**Minimum optical phonon frequency, formation energy and density for a set of crystals of space group Cmmm**

This table lists the minimum optical phonon frequency, formation energy and density of 19 crystals of space group Cmmm, which I calculated with PBEsol in VASP.

```
crystal    min. optical phonon at Γ (cm⁻¹)  formation energy (eV/atom)  density (g/cm³)
ZrHf3O8                             -211.4                      -3.594             9.84
Sr2OF2                               -64.5                      -3.240             4.55
Hf3SnO8                             -268.0                      -3.088            10.15
TiWO4                                139.1                      -2.524             7.60
TiSnO4                               -95.6                      -2.441             5.65
ZrSiGe2O8                            -67.0                      -2.373             5.52
TaAsO4                              -225.1                      -2.045             7.37
FeNiF4                                61.1                      -1.760             4.61
VCdO3                               -183.3                      -1.589             4.37
SrCu2O3                              107.2                      -1.402             5.56
PtRuO4                                65.5                      -0.874             9.42
YInN2                                103.8                      -0.871             7.14
YAlIn2N4                              91.8                      -0.644             7.00
Al3Cu2Ir                              44.3                      -0.473             8.48
VMo                                  236.1                      -0.102             8.64
TaMo                                 172.8                      -0.101            14.05
NbMo                                 196.2                      -0.087             9.64
TiW                                  152.5                      -0.028            12.30
NbMn                                 192.7                       0.083             8.76
```

Crystals with a higher minimum optical phonon frequency mostly have a higher formation energy as well. TiWO4 has a higher minimum optical phonon frequency than Al3Cu2Ir (139.1 cm⁻¹ against 44.3 cm⁻¹), yet its formation energy is lower (-2.524 eV/atom against -0.473 eV/atom). The tendency likewise fails for Sr2OF2 against TaAsO4. The minimum optical phonon frequency is higher for Sr2OF2 (-64.5 cm⁻¹) than for TaAsO4 (-225.1 cm⁻¹), while the formation energy is lower for Sr2OF2 (-3.240 eV/atom) than for TaAsO4 (-2.045 eV/atom). Negative values in the frequency column are imaginary frequencies. They show that the structure, as given, is not stable.